**Change in volume per atom and distance to the site's neighbours for a set of cadmium-doped crystals: calculated values**

The following table contains 6 cadmium-doped crystals. For each, the change in volume per atom and distance to the site's neighbours were computed with SevenNet-l3i5 in SevenNet.

```
crystal    crystal structure                      defect  change in volume (%)  mean distance to neighbours (Å)
Cr4AlCuS8              F-43m  Cd-doped, cell of 28 atoms                  2.33                            2.624
NaBiO3                   R-3  Cd-doped, cell of 30 atoms                 -0.81                            2.381
YBi2ClO4              P4/mmm  Cd-doped, cell of 32 atoms                 -0.57                            2.262
ZnAl2O4               spinel  Cd-doped, cell of 56 atoms                  2.18                            2.230
Al3InN4                 P3m1  Cd-doped, cell of 32 atoms                 -0.34                            2.191
K2LiAlH6                R-3m  Cd-doped, cell of 40 atoms                  2.20                            2.082
```

In this table, the change in volume per atom shows no clear dependence on the distance to the site's neighbours. Of the crystals in the table, Cd-doped Cr4AlCuS8 has the largest distance to the site's neighbours at 2.624 Å, and Cd-doped K2LiAlH6 the smallest at 2.082 Å.